## Data on crystals with the zinc-blende structure: band gaps

Listed here are 12 crystals with the zinc-blende structure together with their band gaps, which were computed with r2SCAN using GPAW. Before these calculations, all structures were relaxed with PBEsol. The mean atomic mass listed in the table is not a result of the calculations but follows directly from the chemical formula.

| crystal | mean atomic mass (u) | band gap (eV) |
|---|---|---|
| BeS | 20.5 | 3.550 |
| BeSe | 44.0 | 3.089 |
| BeTe | 68.3 | 2.318 |
| GaP | 50.3 | 1.873 |
| SiC | 20.0 | 1.746 |
| CdS | 72.2 | 1.560 |
| CdTe | 120.0 | 1.249 |
| HfC | 95.3 | 0.541 |
| ZrAs | 83.1 | 0.000 |
| NbC | 52.5 | 0.000 |
| PtSi | 111.6 | 0.000 |
| SnP | 74.8 | 0.000 |

Going down the group in the series BeS 3.550 eV, BeSe 3.089 eV, BeTe 2.318 eV, the band gap falls at each step. The mean atomic mass and the band gap tend to move in opposite directions: where the mean atomic mass is higher, the band gap is mostly smaller. CdTe and NbC go against this: CdTe has the higher mean atomic mass of the two (120.0 u against 52.5 u), yet its band gap is larger (1.249 eV against 0.000 eV). Averaged over the 3 entries that contain beryllium, the band gap is 2.986 eV, compared with 0.774 eV for the rest.